Table of density, volume per atom and formation energy for crystals that contain arsenic

The table lists 12 crystals that contain arsenic together with their density, volume per atom and formation energy. All values were calculated with MACE-MPA-0 in MACE.

```
crystal       structure  density (g/cm³)  volume per atom (Å³)  formation energy (eV/atom)
Ga5Sb2As3           R3m            5.188                26.145                       -0.24
BaCdAs2O7           P-1            4.988                15.482                       -1.83
AlGa2InAs4          R3m            4.818                25.025                       -0.34
Mn2AsCl           P-6m2            4.749                19.252                       -0.28
Ga7BAs8              Pm            5.076                22.453                       -0.24
In5As4P           I-4m2            5.171                29.055                       -0.24
InB5As6              Cm            5.424                15.777                        0.15
AlIn2TlSbAs3         Cm            5.611                29.874                       -0.15
GaAs          NiAs type            6.158                19.503                       -0.03
Ga2AsP           Pmc2_1            4.564                22.317                       -0.39
KSr2AsCl2         P-6m2            3.094                32.221                       -1.75
GaBSbAs            P3m1            5.706                20.169                        0.20
```

The highest density in the table belongs to GaAs, at 6.158 g/cm³. The lowest belongs to KSr2AsCl2, at 3.094 g/cm³. A tendency appears when we sort by the formation energy. As the formation energy becomes higher, the density mostly becomes higher. An exception to the trend: Mn2AsCl has a higher formation energy than BaCdAs2O7 (-0.28 eV/atom against -1.83 eV/atom), but a lower density (4.749 g/cm³ against 4.988 g/cm³).

A calculation like this cannot settle whether a crystal can be made. Several of the crystals here exist only on paper.